## Calculation of minimum direct gap and ionisation energy for films that contain nitrogen

Below, 9 films that contain nitrogen are listed together with their minimum direct gap and ionisation energy, which were obtained from LDA calculations in VASP. The structures used here had been relaxed beforehand with PBE.

```
crystal         crystal structure    film  minimum direct gap (eV)  ionisation energy (eV)
Ge2N2O(010)                Cmc2_1  11.7 Å                    1.680                    6.93
Si3N4(0001)                P6_3/m   4.4 Å                    1.286                    6.12
GaInN2(010)                Pmc2_1  17.7 Å                    0.409                    5.47
InAlN2(010)                Pmc2_1  11.6 Å                    1.040                    5.44
AlN(0001)                P6_3/mmc  18.8 Å                    3.152                    5.40
MgSiN2(100)                Pna2_1   5.3 Å                    2.324                    5.12
Sc4InN5(001)                 I4/m   6.8 Å                    1.110                    4.30
Sc3InN4(11-20)               R-3m   8.1 Å                    0.535                    4.07
Y2ScInN4(100)               I-4m2   9.6 Å                    1.053                    3.98
```

The smallest minimum direct gap was calculated for GaInN2(010) and the largest for AlN(0001), with values of 0.409 eV and 3.152 eV respectively. No consistent trend of the minimum direct gap with the ionisation energy could be identified in the table. The mean minimum direct gap is 0.829 eV for the 5 crystals that contain indium and 2.111 eV for all others.